# Computed density, band gap and volume per atom of crystals that contain oxygen

This table covers 10 crystals that contain oxygen. The columns give density, band gap and volume per atom, calculated with LDA using CP2K.

```json
[
  {"crystal": "MgZn2O3", "structure": "I-4m2", "density (g/cm³)": 4.9, "band gap (eV)": 1.36, "volume per atom (Å³)": 11.586},
  {"crystal": "TiFeO3", "structure": "R3c", "density (g/cm³)": 5.1, "band gap (eV)": 0.00, "volume per atom (Å³)": 9.786},
  {"crystal": "Y2InCu3O6", "structure": "C2/m", "density (g/cm³)": 5.6, "band gap (eV)": 1.92, "volume per atom (Å³)": 14.327},
  {"crystal": "MgZnCd2O4", "structure": "R3m", "density (g/cm³)": 5.8, "band gap (eV)": 0.20, "volume per atom (Å³)": 13.601},
  {"crystal": "MnAlCdAgO4", "structure": "I-4", "density (g/cm³)": 5.9, "band gap (eV)": 0.00, "volume per atom (Å³)": 12.967},
  {"crystal": "SiSn3O8", "structure": "Cmmm", "density (g/cm³)": 6.7, "band gap (eV)": 1.48, "volume per atom (Å³)": 10.612},
  {"crystal": "Sn2Sb2O5", "structure": "P-3m1", "density (g/cm³)": 6.7, "band gap (eV)": 0.00, "volume per atom (Å³)": 15.363},
  {"crystal": "Ga2InCuO4", "structure": "P-6m2", "density (g/cm³)": 6.8, "band gap (eV)": 0.00, "volume per atom (Å³)": 11.592},
  {"crystal": "Pb2Sb2O5", "structure": "P-3m1", "density (g/cm³)": 8.6, "band gap (eV)": 0.00, "volume per atom (Å³)": 15.794},
  {"crystal": "BiOF", "structure": "P4/nmm", "density (g/cm³)": 9.6, "band gap (eV)": 2.96, "volume per atom (Å³)": 14.133}
]
```

Knowing the band gap of a crystal here says little about its density.

Measured volumes are usually slightly larger than those from LDA. This makes the calculated densities slightly too high.